**A table of mean nearest-neighbour distance and bulk modulus for crystals that contain arsenic**

The table below lists the mean nearest-neighbour distance and bulk modulus of 9 crystals that contain arsenic, all calculated with PBE in VASP 6.6.1.

```
crystal        structure  mean nearest-neighbour distance (Å)  bulk modulus (GPa)
GaInAsN       I2_12_12_1                               2.2121                81.5
Ti4Co4SbAs3        P-43m                               2.4446               155.5
Al3SbAsP            P3m1                               2.4734                63.3
Al3GaSb2AsP           Pm                               2.4936                58.3
Al2In2SbAs2P        Pmm2                               2.5340                55.7
AlGa3Sb2As2           Cm                               2.5433                51.4
In3Sb2As            P3m1                               2.7741                39.6
In4Sb3As           P-43m                               2.7784                38.9
Ca2As             I4/mmm                               3.0141                38.8
```

Crystals with a larger mean nearest-neighbour distance tend to have a lower bulk modulus. The rule does not hold for every pair. Ti4Co4SbAs3 has a larger mean nearest-neighbour distance than GaInAsN (2.4446 Å against 2.2121 Å), yet a higher bulk modulus (155.5 GPa against 81.5 GPa). A calculation can describe a crystal without showing that it can be made. Some of the crystals here exist only on paper.